**Calculated lattice parameter a and transverse speed of sound of crystals of space group Imm2**

The table lists the calculated lattice parameter a and transverse speed of sound of 8 crystals of space group Imm2, obtained with GFN1-xTB in tblite. The column for mean atomic mass reflects the formula alone, not the calculations.

| crystal | a (Å) | mean atomic mass (u) | transverse speed of sound (km/s) |
|---|---|---|---|
| SiGeSn2 | 4.3436 | 84.53 | 2.078 |
| In3AsP2 | 4.2441 | 80.22 | 2.076 |
| Si3GeSn2 | 4.1552 | 65.72 | 2.393 |
| Ga3AsP2 | 4.0192 | 57.67 | 2.895 |
| Al5As3P2 | 3.9341 | 42.16 | 3.157 |
| Al3AsP2 | 3.9283 | 36.30 | 3.546 |
| B5SbP4 | 3.3028 | 29.97 | 5.583 |
| B3AsP2 | 3.2698 | 28.22 | 5.910 |

In3AsP2 has the lowest transverse speed of sound (2.076 km/s), and B3AsP2 the highest (5.910 km/s). A higher transverse speed of sound tends to go with a lower mean atomic mass. SiGeSn2 departs from this: its transverse speed of sound is higher than that of In3AsP2 (2.078 km/s against 2.076 km/s), yet its mean atomic mass is higher (84.53 u against 80.22 u). In the series B3AsP2 5.910 km/s, Al3AsP2 3.546 km/s, Ga3AsP2 2.895 km/s, In3AsP2 2.076 km/s, where one element moves down a group of the periodic table, the transverse speed of sound falls at each step.